**Calculated defect formation energy, outward shift of the neighbours and maximum shift of a host atom: point defects in crystals that contain gold**

In MACE, we ran MACE-MPA-0 calculations on 11 point defects in crystals that contain gold. The table holds the resulting defect formation energy, outward shift of the neighbours and maximum shift of a host atom.

| crystal | crystal structure | defect | defect formation energy (eV) | mean outward shift of neighbours (Å) | max. shift of a host atom (Å) |
|---|---|---|---|---|---|
| Au | fcc | Au vacancy, cell of 26 atoms | 0.454 | -0.056 | 0.056 |
| Ga2InAu2 | P6_3/mmc | Au-on-In antisite, cell of 30 atoms | 0.550 | 0.002 | 0.057 |
| HfAu2 | I4/mmm | Au-on-Hf antisite, cell of 27 atoms | 2.431 | 0.028 | 0.060 |
| MnAuSn | half-Heusler | Sn vacancy, cell of 23 atoms | 1.746 | -0.066 | 0.066 |
| YAuSn | half-Heusler | Y-on-Au antisite, cell of 24 atoms | 3.695 | 0.099 | 0.147 |
| CuAu5Sn6 | C2/m | Sn vacancy (next to 6 Au), cell of 35 atoms | 1.067 | 0.051 | 0.148 |
| AuSb2 | Pa-3 | Sb-on-Au antisite, cell of 24 atoms | 1.009 | 0.185 | 0.189 |
| Li2Cd4AgAu | R3m | Li-on-Ag antisite, cell of 32 atoms | -0.620 | -0.025 | 0.331 |
| CsAuBr3 | I4/mmm | Au vacancy (4-fold site), cell of 29 atoms | 0.932 | 0.204 | 0.664 |
| CaAuAs | P6_3/mmc | As vacancy, cell of 23 atoms | 1.858 | -0.766 | 0.766 |
| Li3Au | Fm-3m | Li vacancy (next to 4 Au and 4 Li), cell of 31 atoms | -0.081 | -0.363 | 0.778 |

The defect formation energy ranges from -0.620 eV for the Li-on-Ag antisite in Li2Cd4AgAu to 3.695 eV for the Y-on-Au antisite in YAuSn. For these crystals, knowing the defect formation energy tells you little about the outward shift of the neighbours. Among the crystals in the table, 3 contain tin. Their mean defect formation energy is 2.169 eV, compared with 0.817 eV for all others.